We report calculated density, density of states near the Fermi level and lattice parameter a for 10 crystals of space group Pm-3n. Calculations used PBE in VASP.

| crystal | density (g/cm³) | DOS within 0.2 eV of the Fermi level (states/eV per atom) | a (Å) |
|---|---|---|---|
| ReW3 | 19.343 | 0.86 | 5.02 |
| AgMo3 | 10.253 | 0.75 | 5.04 |
| V3Pb | 9.428 | 1.35 | 5.02 |
| Nb3Rh | 9.225 | 0.76 | 5.16 |
| Ti3Ir | 8.863 | 1.40 | 5.01 |
| Ti3Hg | 8.154 | 0.87 | 5.19 |
| V3Sn | 7.378 | 1.47 | 4.96 |
| V3Ge | 6.920 | 1.49 | 4.77 |
| VGe3 | 6.741 | 0.56 | 5.10 |
| V3Si | 5.778 | 1.53 | 4.70 |

The data show a general trend of density of states near the Fermi level falling with increasing lattice parameter a. Ti3Hg deviates from this trend: its lattice parameter a (5.19 Å) exceeds that of AgMo3 (5.04 Å), yet its density of states near the Fermi level (0.87 states/eV per atom) is higher than that of AgMo3 (0.75 states/eV per atom). ReW3 and Ti3Ir have nearly equal lattice parameter a (5.02 Å and 5.01 Å) but clearly different density of states near the Fermi level (0.86 states/eV per atom and 1.40 states/eV per atom). The density of states near the Fermi level decreases steadily in the series V3Si 1.53 states/eV per atom, V3Ge 1.49 states/eV per atom, V3Sn 1.47 states/eV per atom, V3Pb 1.35 states/eV per atom. For the subset of 5 crystals that contain vanadium, the mean density of states near the Fermi level is 1.28 states/eV per atom. For the remaining crystals it is 0.93 states/eV per atom.